### Table of minimum direct gap and electron affinity for films with (010) faces

For 17 films with (010) faces I ran PBEsol calculations in SIESTA 5.4.2. The table shows the resulting minimum direct gap and electron affinity. Before these calculations, the geometries had already been relaxed with PBE.

```
crystal           crystal structure             film  minimum direct gap (eV)  electron affinity (eV)
GeSnO4(010)                  P2_1/c            9.4 Å                     1.27                    6.56
HfSiO4(010)                    Cmmm           13.1 Å                     1.48                    5.71
Al3InSb2P2(010)                  Cm            6.3 Å                     0.30                    4.77
Ta2O5(010)                     Pmmn           13.1 Å                     1.91                    4.65
AlIn4SbP4(010)                   Cm            6.3 Å                     0.79                    4.53
Ag2GeS3(010)                 Cmc2_1            7.0 Å                     1.32                    4.40
Al2GaIn2P5(010)                  Cm            8.0 Å                     1.56                    4.06
Ga2S3(010)                       Cc            6.6 Å                     2.01                    3.98
Al2Ga3SbAs4(010)               Imm2            8.3 Å                     0.99                    3.95
ZrTiO4(010)                P2_12_12           10.3 Å                     2.88                    3.73
ZrHfO4(010)                      Pc           15.9 Å                     3.70                    3.49
YTaO4(010)                     P2/c           16.6 Å                     4.11                    3.42
SiGe(010)                      Imm2  5.9 Å, H-capped                     1.59                    3.09
Sc2GaN3(010)                   Immm            4.5 Å                     1.39                    2.69
Lu2YN3(010)                    Immm            4.8 Å                     0.39                    2.31
Sc2TiSiO7(010)                   Cm            4.4 Å                     3.13                    2.06
YSc2AlN4(010)                  C2/m            6.4 Å                     1.22                    1.87
```

I can't see any clear relation between the electron affinity and the minimum direct gap in this table. The electron affinity ranges from 1.87 eV for YSc2AlN4(010) up to 6.56 eV for GeSnO4(010).